## Exercise: comparing transverse speed of sound and maximum zone-centre phonon frequency without LO shift across crystals of space group Pnma

Here are 9 crystals of space group Pnma together with their transverse speed of sound and maximum zone-centre phonon frequency without LO shift. These values are calculated, not measured: the method is PET-OMAD-S, and the program is UPET 0.3.1.

| crystal | transverse speed of sound (km/s) | max. phonon at Γ, no LO shift (cm⁻¹) |
|---|---|---|
| Sr2Ge | 2.23 | 158.8 |
| Ba2Si | 1.71 | 216.0 |
| Mg2Ge | 2.52 | 289.3 |
| ZrPtSi | 2.93 | 371.6 |
| HfPtSi | 2.57 | 381.2 |
| TaPdSi | 2.55 | 392.5 |
| MoP | 3.98 | 418.4 |
| TiPtSi | 2.95 | 435.7 |
| SrH2 | 2.67 | 1043.0 |

The highest transverse speed of sound in the table belongs to MoP (3.98 km/s). The lowest belongs to Ba2Si (1.71 km/s). Comparing the columns, crystals with a higher transverse speed of sound mostly have a higher maximum zone-centre phonon frequency without LO shift as well. An exception appears with ZrPtSi and TaPdSi. Although ZrPtSi has the higher transverse speed of sound (2.93 km/s against 2.55 km/s), its maximum zone-centre phonon frequency without LO shift of 371.6 cm⁻¹ is lower than the 392.5 cm⁻¹ of TaPdSi. The same kind of exception turns up again for MoP and SrH2. Here MoP has the higher transverse speed of sound, 3.98 km/s against 2.67 km/s for SrH2, yet its maximum zone-centre phonon frequency without LO shift of 418.4 cm⁻¹ is lower than the 1043.0 cm⁻¹ found for SrH2. In the sequence TiPtSi 2.95 km/s, ZrPtSi 2.93 km/s, HfPtSi 2.57 km/s, only one element is replaced by the next one down its group, and each step lowers the transverse speed of sound.